Calculated lattice parameter a, maximum zone-centre phonon frequency without LO shift and minimum optical phonon frequency are given for 13 crystals of space group I-4m2. The calculations used EAM and were run in LAMMPS. Unlike the other columns, the mean atomic mass is obtained from the formula and not computed.

| crystal | a (Å) | mean atomic mass (u) | max. phonon at Γ, no LO shift (cm⁻¹) | min. optical phonon at Γ (cm⁻¹) |
|---|---|---|---|---|
| FeCoPt2 | 3.7484 | 126 | 230.1 | 125.14 |
| FeCoPd2 | 3.7529 | 82 | 241.8 | 154.52 |
| Cu2AgPt | 3.7764 | 108 | 224.7 | 130.30 |
| AlCuAu2 | 3.9674 | 121 | 241.9 | 94.75 |
| Ni2AuPd | 3.7657 | 105 | 213.1 | 125.88 |
| FeCo2Ni | 3.5609 | 58 | 311.7 | 190.25 |
| AlCu2Pt | 3.7963 | 87 | 304.2 | 128.57 |
| CoNiCuMo | 3.5465 | 69 | 278.1 | 139.36 |
| CoNiCu2 | 3.5775 | 61 | 301.2 | 192.17 |
| CoNi2Pd | 3.6455 | 71 | 278.9 | 161.01 |
| CoCuPt2 | 3.7323 | 128 | 234.0 | 126.61 |
| CoNi2Cu | 3.5490 | 60 | 310.3 | 200.09 |
| CoNiPt2 | 3.7107 | 127 | 233.3 | 125.53 |

The highest minimum optical phonon frequency in the table belongs to CoNi2Cu (200.09 cm⁻¹), the lowest to AlCuAu2 (94.75 cm⁻¹). Crystals with a higher mean atomic mass tend to have a lower minimum optical phonon frequency, though not in every case. The tendency does not hold for CoCuPt2 compared with AlCuAu2. With a higher mean atomic mass (128 u, against 121 u for AlCuAu2), CoCuPt2 has a higher minimum optical phonon frequency, 126.61 cm⁻¹ against 94.75 cm⁻¹.